## Results for platinum vacancies: gap between filled and empty levels, maximum shift of a host atom and outward shift of the neighbours

This table collects calculated gap between filled and empty levels, maximum shift of a host atom and outward shift of the neighbours for 8 platinum vacancies. The calculations used PBEsol and were carried out in the unnamed code.

```
crystal     crystal structure                                                                  defect  gap between filled and empty levels (eV)  max. shift of a host atom (Å)  mean outward shift of neighbours (Å)
LaPtBi           half-Heusler                                            Pt vacancy, cell of 23 atoms                                      0.00                            0.1                                 -0.04
YPtSb            half-Heusler                                            Pt vacancy, cell of 23 atoms                                      0.21                            0.2                                 -0.07
PtS                  P4_2/mmc  Pt vacancy, −0.75% biaxial strain in the (001) plane, cell of 31 atoms                                      0.00                            0.2                                 -0.02
Ti2InPt2Sb              I-42d                                            Pt vacancy, cell of 23 atoms                                      0.37                            0.2                                 -0.11
PtSnSe4                     –                                     Pt vacancy, sheet, cell of 35 atoms                                      0.00                            0.3                                  0.05
Pt3Se4S2                 C2/m                              Pt vacancy (site 1 of 2), cell of 26 atoms                                      0.00                            0.4                                  0.13
PtSe2                       –                                     Pt vacancy, sheet, cell of 35 atoms                                      0.46                            0.6                                 -0.11
Cs2PtCl6                Fm-3m                                            Pt vacancy, cell of 35 atoms                                      0.70                            1.2                                 -0.06
```

The gap between filled and empty levels mostly decreases as the outward shift of the neighbours increases, with some exceptions. The tendency does not hold for the Pt vacancy in Cs2PtCl6 and the Pt vacancy in Ti2InPt2Sb. Although the Pt vacancy in Cs2PtCl6 has a larger outward shift of the neighbours (-0.06 Å against -0.11 Å), its gap between filled and empty levels is larger (0.70 eV against 0.37 eV). Averaged over the 3 crystals that contain selenium, the outward shift of the neighbours is 0.02 Å. For the rest of the table the mean is -0.06 Å.